The table below lists 10 crystals of four elements with their density, volume per atom and band gap, all of them calculated with LDA in GPAW 26.7.0.

| crystal | density (g/cm³) | volume per atom (Å³) | band gap (eV) |
|---|---|---|---|
| RbKPb2O3 (R-3m) | 6.374 | 21.844 | 1.355 |
| ZnBeTeSe (P3m1) | 5.452 | 21.392 | 1.339 |
| Ca2MgCd3Sb4 (Cm) | 5.797 | 26.602 | 0.310 |
| TaWMoAs3 (Amm2) | 11.883 | 15.965 | 0.000 |
| Li2Zn2GaSb (R3m) | 5.312 | 17.511 | 0.000 |
| CaCeCuO4 (Aem2) | 6.121 | 11.926 | 0.000 |
| Ba2TiVS6 (P-3m1) | 4.543 | 20.681 | 0.000 |
| HfNb2MoC4 (C2/m) | 9.753 | 10.817 | 0.000 |
| NaTiAsCl (R3m) | 3.994 | 18.836 | 0.000 |
| TiCrCN (P4/mmm) | 5.934 | 8.806 | 0.000 |

The volume per atom and the band gap go the same way on the whole, in that the larger the one, the larger the other, as a rule rather than without fail. An exception is Ca2MgCd3Sb4: its volume per atom is larger than that of RbKPb2O3 (26.602 Å³ against 21.844 Å³), yet its band gap is smaller (0.310 eV against 1.355 eV). If you run down the column, Ca2MgCd3Sb4 has the largest volume per atom at 26.602 Å³, and TiCrCN has the smallest at 8.806 Å³. Usually the band gaps that LDA gives are smaller than the measured gaps.